The table holds calculated band gaps. It covers 8 crystals of space group P3m1 that contain sulfur. The method is PBE, and the program is CP2K. The structures used here come from an earlier relaxation with PBEsol. Unlike the other columns, the mean atomic mass needs no calculation. It is fixed by the formula.

```
crystal	band gap (eV)	mean atomic mass (u)
NaYSO	3.345	40.0
Zn3SeS2	1.599	56.5
Zn6TeS5	0.204	56.7
CdZnS2	1.356	60.5
Cd6TeS5	0.000	80.2
CdHgSeS	0.000	106.0
SnPbSeS	0.000	109.2
Hg6TeS5	0.000	124.3
```

A higher mean atomic mass tends to go with a smaller band gap. CdZnS2 and Zn6TeS5 run against this tendency. The mean atomic mass of CdZnS2 is higher, at 60.5 u against 56.7 u. Yet its band gap is larger, at 1.356 eV against 0.204 eV.